**Computed density of states near the Fermi level, density and Fermi velocity of crystals that contain germanium**

For 19 crystals that contain germanium, we calculated the density of states near the Fermi level, density and Fermi velocity with LAK in VASP 6.6.1, and the results are collected below. The column for mean atomic mass is derived from the formula alone and is not a calculated result.

```json
[
  {"crystal": "Pt2Ge", "structure": "I4/mmm", "DOS within 0.2 eV of the Fermi level (states/eV per atom)": 0.26, "density (g/cm³)": 14.9, "mean Fermi velocity (×10⁵ m/s)": 10.869, "mean atomic mass (u)": 154},
  {"crystal": "TaWGe", "structure": "P3m1", "DOS within 0.2 eV of the Fermi level (states/eV per atom)": 0.43, "density (g/cm³)": 13.6, "mean Fermi velocity (×10⁵ m/s)": 5.465, "mean atomic mass (u)": 146},
  {"crystal": "IrRuSiGe", "structure": "P4mm", "DOS within 0.2 eV of the Fermi level (states/eV per atom)": 0.42, "density (g/cm³)": 11.8, "mean Fermi velocity (×10⁵ m/s)": 5.475, "mean atomic mass (u)": 99},
  {"crystal": "Ta2SiGe", "structure": "Pmmm", "DOS within 0.2 eV of the Fermi level (states/eV per atom)": 0.40, "density (g/cm³)": 11.6, "mean Fermi velocity (×10⁵ m/s)": 7.960, "mean atomic mass (u)": 116},
  {"crystal": "TaGe", "structure": "I-4m2", "DOS within 0.2 eV of the Fermi level (states/eV per atom)": 0.51, "density (g/cm³)": 11.5, "mean Fermi velocity (×10⁵ m/s)": 6.944, "mean atomic mass (u)": 127},
  {"crystal": "HfGeN2", "structure": "P4/mmm", "DOS within 0.2 eV of the Fermi level (states/eV per atom)": 0.31, "density (g/cm³)": 9.6, "mean Fermi velocity (×10⁵ m/s)": 7.398, "mean atomic mass (u)": 70},
  {"crystal": "NiGe", "structure": "CsCl type", "DOS within 0.2 eV of the Fermi level (states/eV per atom)": 0.45, "density (g/cm³)": 8.3, "mean Fermi velocity (×10⁵ m/s)": 7.028, "mean atomic mass (u)": 66},
  {"crystal": "TaGe", "structure": "zinc blende", "DOS within 0.2 eV of the Fermi level (states/eV per atom)": 0.68, "density (g/cm³)": 8.2, "mean Fermi velocity (×10⁵ m/s)": 4.303, "mean atomic mass (u)": 127},
  {"crystal": "CoPdSiGe", "structure": "P4mm", "DOS within 0.2 eV of the Fermi level (states/eV per atom)": 0.53, "density (g/cm³)": 8.0, "mean Fermi velocity (×10⁵ m/s)": 3.554, "mean atomic mass (u)": 67},
  {"crystal": "NbGe2", "structure": "I4/mmm", "DOS within 0.2 eV of the Fermi level (states/eV per atom)": 0.30, "density (g/cm³)": 7.8, "mean Fermi velocity (×10⁵ m/s)": 7.427, "mean atomic mass (u)": 79},
  {"crystal": "TiNbGe2", "structure": "Cmmm", "DOS within 0.2 eV of the Fermi level (states/eV per atom)": 0.49, "density (g/cm³)": 7.0, "mean Fermi velocity (×10⁵ m/s)": 4.398, "mean atomic mass (u)": 72},
  {"crystal": "GeC", "structure": "rock salt", "DOS within 0.2 eV of the Fermi level (states/eV per atom)": 0.37, "density (g/cm³)": 6.8, "mean Fermi velocity (×10⁵ m/s)": 6.982, "mean atomic mass (u)": 42},
  {"crystal": "GeSn", "structure": "I-4m2", "DOS within 0.2 eV of the Fermi level (states/eV per atom)": 0.42, "density (g/cm³)": 6.4, "mean Fermi velocity (×10⁵ m/s)": 12.313, "mean atomic mass (u)": 96},
  {"crystal": "GeSn", "structure": "Fmmm", "DOS within 0.2 eV of the Fermi level (states/eV per atom)": 0.37, "density (g/cm³)": 6.3, "mean Fermi velocity (×10⁵ m/s)": 8.910, "mean atomic mass (u)": 96},
  {"crystal": "Zr2SiGe", "structure": "Pmmm", "DOS within 0.2 eV of the Fermi level (states/eV per atom)": 0.35, "density (g/cm³)": 6.1, "mean Fermi velocity (×10⁵ m/s)": 4.940, "mean atomic mass (u)": 71},
  {"crystal": "TiVGe2", "structure": "R-3m", "DOS within 0.2 eV of the Fermi level (states/eV per atom)": 0.77, "density (g/cm³)": 6.0, "mean Fermi velocity (×10⁵ m/s)": 2.634, "mean atomic mass (u)": 61},
  {"crystal": "Ti2SiGe", "structure": "C2/m", "DOS within 0.2 eV of the Fermi level (states/eV per atom)": 0.51, "density (g/cm³)": 5.2, "mean Fermi velocity (×10⁵ m/s)": 3.648, "mean atomic mass (u)": 49},
  {"crystal": "Ti2SiGe", "structure": "Pmmm", "DOS within 0.2 eV of the Fermi level (states/eV per atom)": 0.53, "density (g/cm³)": 5.2, "mean Fermi velocity (×10⁵ m/s)": 4.111, "mean atomic mass (u)": 49},
  {"crystal": "Li2CuGe", "structure": "F-43m", "DOS within 0.2 eV of the Fermi level (states/eV per atom)": 0.25, "density (g/cm³)": 4.7, "mean Fermi velocity (×10⁵ m/s)": 9.698, "mean atomic mass (u)": 38}
]
```

Crystals with a higher Fermi velocity mostly show a lower density of states near the Fermi level, with some exceptions. Comparing GeSn (I-4m2) and HfGeN2 shows an exception. The Fermi velocity is higher for GeSn (I-4m2) (12.313 ×10⁵ m/s) than for HfGeN2 (7.398 ×10⁵ m/s). The density of states near the Fermi level, however, is higher for GeSn (I-4m2) (0.42 states/eV per atom) than for HfGeN2 (0.31 states/eV per atom).

Of the crystals in the table, 4 contain titanium. Their mean Fermi velocity is 3.698 ×10⁵ m/s, while that of the others is 7.284 ×10⁵ m/s. GeSn (I-4m2) has the highest Fermi velocity in the table, at 12.313 ×10⁵ m/s, while TiVGe2 has the lowest Fermi velocity, at 2.634 ×10⁵ m/s.